## Data set: work function, surface energy and density of states near the Fermi level of films with (100) faces that contain carbon

The table below gives calculated work function, surface energy and density of states near the Fermi level for 14 films with (100) faces that contain carbon, obtained with PBE as implemented in GPAW.

| crystal | crystal structure | film | work function (eV) | surface energy (J/m²) | DOS within 0.2 eV of the Fermi level (states/eV per atom) |
|---|---|---|---|---|---|
| Zr4Hf2C3N3(100) | C2/m | 14.7 Å | 3.183 | 3.058 | 0.3 |
| Hf2CN(100) | C2/m | 4.9 Å | 3.474 | 3.404 | 0.5 |
| Ti4CS(100) | I-4m2 | 8.9 Å | 3.488 | 1.084 | 0.8 |
| Hf4CN(100) | Cmmm | 7.6 Å | 3.622 | 2.388 | 0.8 |
| Hf2VC3(100) | C2/m | 6.8 Å | 3.877 | 1.507 | 0.3 |
| Ta4WC5(100) | I4/m | 10.6 Å | 3.889 | 1.945 | 0.3 |
| TiMoC(100) | I-4m2 | 4.3 Å | 3.914 | 2.018 | 0.7 |
| TaNbCN(100) | Imm2 | 4.5 Å | 4.013 | 2.790 | 0.8 |
| YNi2B2C(100) | I4/mmm | 5.3 Å | 4.053 | 2.164 | 0.6 |
| Nb2TeC(100) | Imm2 | 9.6 Å | 4.295 | 0.753 | 0.5 |
| Si3GeC2(100) | I-4m2 | 6.6 Å | 4.402 | 1.167 | 0.2 |
| CrTeC(100) | Pmn2_1 | 6.8 Å | 4.433 | 0.439 | 0.3 |
| Si2GeSnC2(100) | I-4m2 | 7.0 Å | 4.537 | 1.171 | 0.2 |
| Co2SeC(100) | Pmn2_1 | 5.6 Å | 4.982 | 0.793 | 1.0 |

The highest surface energy in the table belongs to Hf2CN(100) (3.404 J/m²), and the lowest to CrTeC(100) (0.439 J/m²). Crystals with a higher surface energy generally have a smaller work function, although the pattern is not without exceptions. One counter-example is YNi2B2C(100), whose surface energy of 2.164 J/m² is higher than the 1.084 J/m² of Ti4CS(100). Even so, its work function is larger, at 4.053 eV compared with 3.488 eV.